# Films with (110) faces: ionisation energy and electron affinity

For 11 films with (110) faces the table gives ionisation energy and electron affinity, each value calculated at the AM05 level with SIESTA 5.4.2. The starting point is a set of structures relaxed with PBEsol, a different method from the one behind these results.

| crystal | crystal structure | film | ionisation energy (eV) | electron affinity (eV) |
|---|---|---|---|---|
| GeO2(110) | rutile | 6.3 Å | 7.882 | 6.09 |
| VNiSi(110) | half-Heusler | 7.7 Å | 4.531 | 4.52 |
| NbBiTe4(110) | Imma | 5.7 Å | 4.547 | 4.43 |
| Pb3Te2Se(110) | I4/mmm | 6.3 Å | 4.386 | 3.34 |
| SiGe(110) | zinc blende | 9.8 Å, H-capped | 4.375 | 3.25 |
| LiAlH4(110) | P-43m | 8.5 Å | 6.392 | 2.80 |
| YScN2(110) | P4/mmm | 7.0 Å | 2.791 | 2.76 |
| SiC(110) | zinc blende | 6.2 Å, H-capped | 5.050 | 2.67 |
| Lu2Si2O7(110) | C2/m | 10.6 Å | 6.483 | 2.21 |
| HfNF(110) | half-Heusler | 9.1 Å | 4.819 | 1.57 |
| NaC(110) | I4_1/acd | 11.8 Å | 4.620 | 1.35 |

Sorting by electron affinity leaves the ionisation energies scattered, so for this set there is no clear link between them.